For 7 crystals of space group Pmmn, the table shows the density and density of states near the Fermi level. These were obtained from HSE06 calculations in the unnamed plane-wave code. Unlike the other columns, the mean atomic mass comes from the formula alone.

```
crystal  density (g/cm³)  mean atomic mass (u)  DOS within 0.2 eV of the Fermi level (states/eV per atom)
VCu3                 8.3                    60                                                      0.298
Ni3Mo                9.9                    68                                                      0.456
Cu3Sn                8.9                    77                                                      0.207
CuAg                 9.4                    86                                                      0.224
AgPd                11.0                   107                                                      0.273
Ag3Sn                9.6                   111                                                      0.212
AgAu                14.4                   152                                                      0.217
```

Of all crystals in the table, AgAu has the highest density, at 14.4 g/cm³. The lowest density belongs to VCu3, at 8.3 g/cm³. Most crystals with a higher density also have a higher mean atomic mass. The rule is not strict. Ni3Mo and CuAg go against this tendency. The density of Ni3Mo is higher, 9.9 g/cm³ against 9.4 g/cm³. Yet its mean atomic mass is lower, 68 u against 86 u. CuAg is less dense than Ni3Mo, although its atoms are heavier. Its atoms take up more room: 15.081 Å³ against 11.427 Å³. This explains the difference, since density is mean atomic mass over volume per atom. Among the crystals, 3 contain copper. Their mean density is 8.9 g/cm³, against 11.2 g/cm³ for the rest.